This table holds calculated density of states near the Fermi level and work function for 13 films that contain nickel. The calculations used LDA as implemented in Quantum ESPRESSO. The crystal structures were relaxed beforehand with PBE.

| crystal | crystal structure | film | DOS within 0.2 eV of the Fermi level (states/eV per atom) | work function (eV) |
|---|---|---|---|---|
| Ni2Pt3(001) | – | 10 Å, Ni at the surface | 1.74 | 4.994 |
| NiRu(101) | – | 8 Å, Ni at the surface | 1.49 | 5.493 |
| NiAgRu2(101) | – | 8 Å, Ag at the surface | 1.36 | 4.956 |
| Ni3Te2(100) | P2_1/m | 12.2 Å | 1.01 | 4.630 |
| MnFeNi4Si2(110) | – | 8 Å, Fe at the surface | 0.91 | 5.011 |
| FeNi3(111) | Cu3Au type | 10.2 Å | 0.90 | 5.383 |
| ZnInNiSb(11-20) | P3m1 | 4.2 Å | 0.86 | 4.589 |
| NiIrSi2(100) | Pmn2_1 | 3.5 Å | 0.70 | 4.793 |
| BaNi2P2(101) | I4/mmm | 11.3 Å | 0.68 | 4.416 |
| MnNi2Si(110) | – | 8 Å, Mn at the surface | 0.61 | 4.910 |
| AlNi(10-10) | R-3m | 8.7 Å | 0.57 | 4.624 |
| NiSi2(111) | fluorite | 6.3 Å | 0.46 | 4.757 |
| AlNi4Si3(001) | – | 11 Å, Al at the surface | 0.36 | 4.192 |

Where the work function is larger, the density of states near the Fermi level is usually higher too. FeNi3(111) runs against this: its work function is larger than that of NiAgRu2(101) (5.383 eV against 4.956 eV), yet its density of states near the Fermi level is lower (0.90 states/eV per atom against 1.36 states/eV per atom).

The work function of Ni2Pt3(001) and of MnFeNi4Si2(110) is almost equal, 4.994 eV against 5.011 eV. The density of states near the Fermi level is not: 1.74 states/eV per atom against 0.91 states/eV per atom. Range of the work function: from 4.192 eV for AlNi4Si3(001) to 5.493 eV for NiRu(101).